Computed outward shift of the neighbours and maximum shift of a host atom of point defects in crystals that contain tin

We calculate the outward shift of the neighbours and maximum shift of a host atom of 10 point defects in crystals that contain tin with r2SCAN, using VASP 6.6.1, and collect the results in the table below.

```
crystal     crystal structure                                                       defect  mean outward shift of neighbours (Å)  max. shift of a host atom (Å)
SnSiO4                   Cmmm                                 Sn vacancy, cell of 23 atoms                                  0.12                           0.35
Mg4SiSnO8               F-43m                          Si-on-Mg antisite, cell of 28 atoms                                 -0.04                           0.24
KSnP                   P6_3mc                                  P vacancy, cell of 23 atoms                                  0.16                           0.18
Si4GeSnN8                  Pm                    N vacancy (site 7 of 8), cell of 27 atoms                                  0.02                           0.18
GeSnO4                   Pnc2                          Ge-on-Sn antisite, cell of 24 atoms                                 -0.11                           0.15
GeSn2Te2Se               P3m1                          Sn-on-Se antisite, cell of 24 atoms                                 -0.03                           0.13
GeSn3O8                  Pmmm                   Sn vacancy (site 1 of 3), cell of 23 atoms                                  0.07                           0.12
MgRuSn4                I4/mcm                                 Mg vacancy, cell of 23 atoms                                 -0.07                           0.11
Si3Ge5Sn2                Imm2            Ge-on-Si antisite (site 1 of 2), cell of 30 atoms                                  0.04                           0.04
Si3GeSn2                 P3m1  Ge-on-Si antisite (next to 3 Si and 1 Sn), cell of 24 atoms                                  0.04                           0.04
```

Averaging over the 6 crystals that contain germanium, we obtain a maximum shift of a host atom of 0.11 Å. The remaining crystals average 0.22 Å. Comparing the maximum shift of a host atom with the outward shift of the neighbours, we see no consistent pattern.